**Density of states near the Fermi level and net spin moment per atom of crystals of two elements**

The table lists density of states near the Fermi level and net spin moment per atom for 7 crystals of two elements, calculated with PBEsol in SIESTA 5.4.2. The crystal structures used here had been relaxed with r2SCAN.

```
crystal           DOS within 0.2 eV of the Fermi level (states/eV per atom)  net moment per atom (μB)
Ru2Si (P6_3/mmc)                                                      1.439                     0.000
V3Cu (Pm-3n)                                                          1.810                     0.000
CoCu7 (P-6m2)                                                         0.753                     0.158
VAu (P4/nmm)                                                          1.136                     0.233
InFe (P6/mmm)                                                         0.764                     1.034
FeSb (P6/mmm)                                                         0.849                     1.193
Fe3Ge (P6_3/mmc)                                                      0.657                     1.657
```

Compare CoCu7 and InFe: density of states near the Fermi level nearly equal at 0.753 states/eV per atom and 0.764 states/eV per atom, net spin moment per atom well apart at 0.158 μB and 1.034 μB. Crystals with a higher density of states near the Fermi level mostly have a smaller net spin moment per atom. An exception: FeSb has a higher density of states near the Fermi level than CoCu7 (0.849 states/eV per atom, 0.753 states/eV per atom), while its net spin moment per atom of 1.193 μB is larger than the 0.158 μB of CoCu7.